The mean nearest-neighbour distance, density and band gap in this table were calculated for 11 crystals of space group Cm with r2SCAN+D4. The calculations were run in the unnamed code. The column for mean atomic mass needs no calculation, since it follows from the chemical formula. Calculations of this kind do not show whether all of these crystals can be made, and some of them exist only on paper.

```
crystal,mean nearest-neighbour distance (Å),mean atomic mass (u),density (g/cm³),band gap (eV)
InAlN2,1.953,42.5,5.54,1.66
Al5Ga3As4N4,1.966,43.7,4.41,0.00
Zn2AlAgS3O,2.088,47.2,4.40,1.62
AlGa3As2P2,2.378,56.0,4.37,1.72
Al6SbAs3P2,2.422,47.5,3.46,1.79
Ga4SbAs3,2.468,78.2,5.43,0.52
Al4SbAs3,2.477,56.8,3.90,1.56
In6TeSe2S3,2.605,89.2,5.04,0.96
In6Te2Se3S,2.644,101.1,5.31,0.84
In4SbAs3,2.660,100.7,5.61,0.00
AlGa2Cd3Bi3Te3,2.728,126.1,6.31,0.00
```

As a rule, though with some exceptions, the crystals with the higher mean atomic masses also have the larger mean nearest-neighbour distances. AlGa3As2P2 goes against this trend. Its mean atomic mass is higher than that of Al6SbAs3P2, 56.0 u against 47.5 u. Yet its mean nearest-neighbour distance is smaller, 2.378 Å against 2.422 Å. Among these crystals, AlGa2Cd3Bi3Te3 has the largest mean nearest-neighbour distance, at 2.728 Å, and InAlN2 the smallest, at 1.953 Å.